# Calculated effective electron mass, maximum zone-centre phonon frequency without LO shift, minimum optical phonon frequency and mean nearest-neighbour distance for crystals that contain silicon

Calculated with PBEsol in VASP 6.6.1: effective electron mass, maximum zone-centre phonon frequency without LO shift, minimum optical phonon frequency and mean nearest-neighbour distance of 10 crystals that contain silicon.

<table>
<tr><th>crystal</th><th>structure</th><th>electron mass (mₑ)</th><th>max. phonon at Γ, no LO shift (cm⁻¹)</th><th>min. optical phonon at Γ (cm⁻¹)</th><th>mean nearest-neighbour distance (Å)</th></tr>
<tr><td>ZrSi2O6</td><td>C2</td><td>0.60</td><td>1065</td><td>67.8</td><td>1.662</td></tr>
<tr><td>SiGe3O8</td><td>C2/m</td><td>0.29</td><td>844</td><td>167.8</td><td>1.827</td></tr>
<tr><td>HfSiC2</td><td>R3m</td><td>0.85</td><td>780</td><td>124.7</td><td>1.964</td></tr>
<tr><td>Si3CO8</td><td>C2/m</td><td>0.72</td><td>975</td><td>-416.2</td><td>1.656</td></tr>
<tr><td>SiO2</td><td>P6_3/mmc</td><td>0.59</td><td>1245</td><td>-80.6</td><td>1.610</td></tr>
<tr><td>SiPbO4</td><td>I-4</td><td>0.78</td><td>891</td><td>118.0</td><td>1.712</td></tr>
<tr><td>SiO2</td><td>Ama2</td><td>0.56</td><td>1193</td><td>36.3</td><td>1.619</td></tr>
<tr><td>SiGe5N8</td><td>I-4</td><td>0.26</td><td>865</td><td>153.6</td><td>1.806</td></tr>
<tr><td>MgSiO3</td><td>Imm2</td><td>0.37</td><td>878</td><td>175.3</td><td>1.815</td></tr>
<tr><td>Si2GeC3</td><td>P6_3mc</td><td>0.44</td><td>916</td><td>102.2</td><td>1.898</td></tr>
</table>

- The table shows a tendency: a higher maximum zone-centre phonon frequency without LO shift goes mostly with a lower minimum optical phonon frequency.
- The tendency does not always hold. For MgSiO3, the maximum zone-centre phonon frequency without LO shift is higher than for HfSiC2 (878 cm⁻¹ against 780 cm⁻¹), and still its minimum optical phonon frequency is higher (175.3 cm⁻¹ against 124.7 cm⁻¹).
- The minimum optical phonon frequency ranges from -416.2 cm⁻¹ for Si3CO8 to 175.3 cm⁻¹ for MgSiO3.

Negative entries in the table are imaginary phonon frequencies. A structure with such a mode is not stable in this form.